### Computed minimum direct gaps, crystals with the cubic perovskite structure that contain oxygen

For 15 crystals with the cubic perovskite structure that contain oxygen, the table shows minimum direct gaps. These are results of PBEsol calculations run in FLEUR MaX-R8.1. The structures had been relaxed beforehand with r2SCAN. The column of mean atomic mass needs no calculation, only the formula.

```
crystal	minimum direct gap (eV)	mean atomic mass (u)
SrZrO3	3.56	45.4
LaAlO3	3.53	42.8
BaZrO3	3.34	55.3
KTaO3	2.73	53.6
LiNbO3	2.46	29.6
NaNbO3	2.39	32.8
PbZrO3	2.35	69.3
SrTiO3	2.17	36.7
KNbO3	2.16	36.0
HfGeO3	1.81	59.8
PbTiO3	1.59	60.6
BaSiO3	1.58	42.7
AgNbO3	1.57	49.8
BaSnO3	1.22	60.8
SrGeO3	0.95	41.6
```

No clear pattern links the minimum direct gap to the mean atomic mass among these crystals.